Please find below the minimum optical phonon frequency, elastic constant C12 and elastic constant C33 of 8 crystals that contain silicon, which I calculated with SevenNet-l3i5 in SevenNet.

| crystal | min. optical phonon at Γ (cm⁻¹) | C12 (GPa) | C33 (GPa) |
|---|---|---|---|
| Zr3Co3Si2Ge (P-6) | 96.25 | 120.8 | 242 |
| ZrSi7C8 (P3m1) | 40.01 | 125.1 | 392 |
| Ga2CdSiO6 (P-6m2) | −276.88 | 253.2 | 21 |
| CdNi2Si (P6_3/mmc) | 82.88 | 97.3 | 125 |
| CoIrRu2Si8 (R3m) | 59.46 | 132.8 | 296 |
| HfSi2C3 (P3m1) | 70.84 | 116.4 | 269 |
| VGaSi2O8 (I-4m2) | 70.24 | 139.8 | 352 |
| MoSi2C3 (P3m1) | 27.74 | 151.0 | 358 |

The minimum optical phonon frequency and the elastic constant C12 tend to move in opposite directions: crystals with a higher minimum optical phonon frequency mostly show a lower elastic constant C12. For VGaSi2O8 and ZrSi7C8 the tendency is reversed. The minimum optical phonon frequency is 70.24 cm⁻¹ for VGaSi2O8 and 40.01 cm⁻¹ for ZrSi7C8, while the elastic constant C12 is 139.8 GPa and 125.1 GPa, so that the elastic constant C12 of VGaSi2O8 is higher despite its higher minimum optical phonon frequency. At 253.2 GPa, the elastic constant C12 of Ga2CdSiO6 is the highest in the table. That of CdNi2Si, at 97.3 GPa, is the lowest. In the table of phonon frequencies, a negative value should be read as an imaginary frequency. It indicates that the structure is not stable in this form.